The table below lists the band gap and effective electron mass of 6 crystals of three elements. All values were calculated with rSCAN using VASP. Before these calculations, the structures had been relaxed with another method, r2SCAN+rVV10.

| crystal | structure | band gap (eV) | electron mass (mₑ) |
|---|---|---|---|
| GaBN2 | P-6m2 | 1.736 | 0.85 |
| SnPbTe2 | Amm2 | 0.368 | 0.19 |
| Ge2Bi2Se5 | P-3m1 | 0.628 | 0.17 |
| W4Te7Se | P3m1 | 0.589 | 0.48 |
| GaBP2 | P-6m2 | 0.716 | 0.36 |
| GaBN2 | Aem2 | 3.047 | 0.52 |

The band gap of GaBN2 (Aem2), 3.047 eV, is the largest in the table, while that of SnPbTe2, 0.368 eV, is the smallest. There is a tendency in the table for the effective electron mass to be larger where the band gap is larger. The tendency is not without exceptions. Compare Ge2Bi2Se5 with SnPbTe2: the band gap of Ge2Bi2Se5, 0.628 eV, is larger than the 0.368 eV of SnPbTe2, and yet the effective electron mass of Ge2Bi2Se5, 0.17 mₑ, is smaller than that of SnPbTe2, 0.19 mₑ. Among the crystals, 3 contain boron. Their mean band gap is 1.833 eV, against 0.528 eV for the other crystals.